Crystals that contain zinc: density and effective electron mass

The table lists the density and effective electron mass of 7 crystals that contain zinc. All values were calculated with optB88-vdW in CP2K 2026.2.

```
crystal	density (g/cm³)	electron mass (mₑ)
Sr2ZnN2 (I4/mmm)	4.614	0.320
ZnCd3SeS3 (Cm)	4.691	0.101
Zn3HgSeS3 (P3m1)	5.211	0.089
Ca5ZnO6 (P-6m2)	3.140	0.517
Ca2ZnN2 (I4/mmm)	3.557	1.218
Mg5ZnO6 (P-6m2)	3.372	0.336
Zn3CdTe4 (P3m1)	5.367	0.064
```

The density is highest for Zn3CdTe4 and lowest for Ca5ZnO6. The values are 5.367 g/cm³ and 3.140 g/cm³. In most cases, the effective electron mass is smaller where the density is higher. This is a tendency, not a rule. One exception is Ca2ZnN2. It has a higher density than Ca5ZnO6 (3.557 g/cm³ against 3.140 g/cm³), but its effective electron mass is larger (1.218 mₑ against 0.517 mₑ).